Density of states near the Fermi level and distance to the site's neighbours for point defects in crystals that contain sulfur

The table holds calculated density of states near the Fermi level and distance to the site's neighbours. It covers 13 point defects in crystals that contain sulfur. The method is r2SCAN+D3(BJ), and the program is VASP.

| crystal | crystal structure | defect | DOS within 0.4 eV of the Fermi level (states/eV per atom) | mean distance to neighbours (Å) |
|---|---|---|---|---|
| TaWSeS3 | P3m1 | 5.56% Sb | 0.3 | 2.8872 |
| TaMo3S8 | P-6m2 | As-doped, cell of 36 atoms | 0.2 | 2.6055 |
| MoTeS | Pm | 25% Bi | 0.4 | 2.8538 |
| W2Te3S | Pm | 25% Sb | 0.4 | 2.5890 |
| NbW3SeS7 | P3m1 | P-doped, cell of 36 atoms | 0.3 | 2.4161 |
| HfNbS4 | P-3m1 | 25% N | 0.6 | 2.0660 |
| PtTeS | P-3m1 | Bi-doped, cell of 24 atoms | 0.4 | 2.7668 |
| VWSe2S2 | P3m1 | 25% P | 0.3 | 2.3087 |
| TaMoSe2S2 | P-6m2 | P-doped, cell of 24 atoms | 0.4 | 2.4459 |
| ReMo3S8 | Pmm2 | 12.5% As | 0.0 | 2.5495 |
| TiMoS4 | P-6m2 | 11.1% Nb | 0.3 | 2.4316 |
| VS2 | CdI2 type | Te-doped, cell of 27 atoms | 0.6 | 2.6972 |
| VWTe2S2 | P-6m2 | In-doped, cell of 24 atoms | 0.5 | 2.6088 |

The distance to the site's neighbours ranges from 2.0660 Å for HfNbS4 with 25% N to 2.8872 Å for TaWSeS3 with 5.56% Sb. The distances to the site's neighbours and the densities of states near the Fermi level in this table are not clearly related. As-doped TaMo3S8 and In-doped VWTe2S2 have nearly the same distance to the site's neighbours, 2.6055 Å and 2.6088 Å. Their densities of states near the Fermi level differ clearly, at 0.2 states/eV per atom and 0.5 states/eV per atom.